**Calculated formation energy and degree of spin polarisation near the Fermi level of crystals of space group I4mm**

Calculations with LDA in VASP give the formation energy and degree of spin polarisation near the Fermi level of 12 crystals of space group I4mm, collected in the table.

| crystal | formation energy (eV/atom) | degree of spin polarisation (%) |
|---|---|---|
| SrEuCuO4 | −2.437 | 80.46 |
| BaVCdO4 | −2.363 | 66.60 |
| Fe2Co2Pd | 0.059 | 32.79 |
| CaVPbO4 | −2.562 | 78.64 |
| SrGdCuO4 | −2.615 | 0.17 |
| BaMgVO4 | −2.729 | 74.00 |
| Fe2Co2Ni | −0.005 | 9.55 |
| SrCaVO4 | −3.200 | 67.80 |
| BaCaVO4 | −3.076 | 71.45 |
| CoCuAg | 0.297 | 72.31 |
| Co2Ni2Pd | 0.062 | 73.13 |
| TaNbCrC3 | −0.321 | 24.55 |

The degree of spin polarisation near the Fermi level varies without a discernible dependence on the formation energy. Crystals that contain oxygen, 7 in number, average −2.712 eV/atom in formation energy, while the rest average 0.018 eV/atom. CoCuAg has the highest formation energy in the table at 0.297 eV/atom, while SrCaVO4 has the lowest at −3.200 eV/atom.